Crystals that contain oxygen: band gaps

Set: 9 crystals that contain oxygen. Quantities: band gaps. Source: r2SCAN calculations in the unnamed plane-wave code. Geometry relaxation was done separately, using PBEsol. Mean atomic mass is a property of the formula, not an output of the calculations.

```
crystal             band gap (eV)  mean atomic mass (u)
TaSn2SbO6 (Pmm2)              0.0                  63.6
LaGdCuO4 (I4mm)               0.0                  60.5
TaRuO4 (Pmn2_1)               0.0                  57.7
GeTe2O6 (P2_1/c)              4.2                  47.1
CrInO3 (Pnma)                 1.2                  43.0
ZnCu2O4 (I4_1/a)              0.3                  36.6
Ca2TiSnO6 (P4/mmm)            2.3                  34.3
Ca2ZrTiO6 (P4/mcc)            3.3                  31.5
MgCoGeO4 (Imma)               1.4                  31.4
```

A larger band gap usually goes with a lower mean atomic mass in this table. Not all pairs follow the trend. GeTe2O6 has a larger band gap than MgCoGeO4 (4.2 eV vs. 1.4 eV). Its mean atomic mass is higher, though: 47.1 u vs. 31.4 u.